### Crystals that contain antimony: minimum direct gaps

For 15 crystals that contain antimony, the minimum direct gaps were calculated with LAK in VASP. The results are listed in the table below. The structures used here come from an earlier relaxation with PBEsol. The mean atomic masses are determined by the formulas, not by the calculations. Calculations of this kind do not show whether all of these crystals can be made. Some of them exist only on paper.

| crystal | structure | minimum direct gap (eV) | mean atomic mass (u) |
|---|---|---|---|
| Li4YSbO6 | C2 | 4.8 | 27.9 |
| Li2NbSbO6 | R-3 | 4.0 | 32.5 |
| Al6SbAs3P2 | P31m | 2.5 | 47.5 |
| Al2SbAs | C222 | 1.7 | 62.7 |
| Mg3Sb2 | P-3m1 | 1.7 | 63.3 |
| Al3SbAs2 | Imm2 | 1.7 | 58.8 |
| Al2GaSb3 | Imm2 | 1.6 | 81.5 |
| LiSbS2 | R-3m | 1.5 | 48.2 |
| Al2InSbAs2 | Imm2 | 1.2 | 73.4 |
| GaAlSb2 | P3m1 | 0.9 | 85.1 |
| CaCd2Sb2 | P-3m1 | 0.8 | 101.7 |
| Al2In5Sb7 | R3m | 0.7 | 105.7 |
| NaSbS3 | R3c | 0.6 | 48.2 |
| AlIn2SbP2 | P3m1 | 0.3 | 73.4 |
| Al2In4Sb3P3 | P3m1 | 0.2 | 81.0 |

Of the crystals listed, Li4YSbO6 has the largest minimum direct gap, 4.8 eV, and Al2In4Sb3P3 has the smallest, 0.2 eV. Sorted by mean atomic mass, the crystals fall roughly into the reverse order by minimum direct gap. A higher mean atomic mass usually comes with a smaller minimum direct gap. Al2GaSb3 and NaSbS3 run against this tendency. Although the mean atomic mass of Al2GaSb3 is higher, 81.5 u as against 48.2 u, its minimum direct gap (1.6 eV) is larger than that of NaSbS3 (0.6 eV). A further case is given by GaAlSb2, whose mean atomic mass is 85.1 u and thus higher than that of AlIn2SbP2 (73.4 u). Its minimum direct gap, however, is larger: 0.9 eV for GaAlSb2 against 0.3 eV for AlIn2SbP2. Although the mean atomic mass of Al6SbAs3P2 (47.5 u) is close to that of NaSbS3 (48.2 u), the minimum direct gap of Al6SbAs3P2 is 2.5 eV, clearly different from the 0.6 eV of NaSbS3. The 3 crystals that contain lithium have a mean minimum direct gap of 3.4 eV. For the others the mean is 1.2 eV.